Here we collect calculated values of the surface energy, band gap, mean nearest-neighbour distance and electron affinity for 13 films with (001) faces. Every value comes from PBEsol calculations run in SIESTA.

| crystal | crystal structure | film | surface energy (J/m²) | band gap (eV) | mean nearest-neighbour distance (Å) | electron affinity (eV) |
|---|---|---|---|---|---|---|
| NaF(001) | rock salt | 6.9 Å | 0.3 | 6.0 | 2.31 | 0.634 |
| NaCl(001) | rock salt | 11.2 Å | 0.2 | 5.2 | 2.79 | 1.325 |
| CaBr2(001) | rutile | 8.8 Å | 0.4 | 4.6 | 2.78 | 1.735 |
| LaNbO4(001) | I4_1/a | 11.7 Å | 0.8 | 3.7 | 1.96 | 3.006 |
| ZrHfO4(001) | P2_1/c | 10.8 Å | 1.5 | 3.5 | 2.01 | 2.918 |
| ScTaO4(001) | P2/c | 5.1 Å | 1.4 | 2.9 | 1.89 | 3.758 |
| Ta2O5(001) | C2/c | 5.4 Å | 1.7 | 2.6 | 1.83 | 4.749 |
| BaSe(001) | rock salt | 6.6 Å | 0.4 | 2.4 | 3.17 | 1.517 |
| Ba2TiO4(001) | I4/mmm | 6.7 Å | 0.5 | 1.8 | 2.20 | 1.075 |
| NaIO4(001) | I4_1/a | 8.8 Å | 0.3 | 1.7 | 1.94 | 6.254 |
| AgCl(001) | rock salt | 5.4 Å | 0.2 | 1.6 | 2.64 | 4.492 |
| ZnO(001) | rock salt | 4.3 Å | 1.0 | 1.1 | 2.11 | 4.127 |
| SnO2(001) | rutile | 6.4 Å | 1.8 | 0.6 | 2.02 | 6.285 |

There is a tendency, rather than a strict rule, for a larger band gap to accompany a smaller electron affinity. Compare LaNbO4(001) with Ba2TiO4(001). The band gap is 3.7 eV for LaNbO4(001) and 1.8 eV for Ba2TiO4(001), so LaNbO4(001) has the larger band gap, but its electron affinity is larger: 3.006 eV against 1.075 eV. Of the crystals in the table, 8 contain oxygen. Their electron affinity averages 4.021 eV, against 1.941 eV for the others.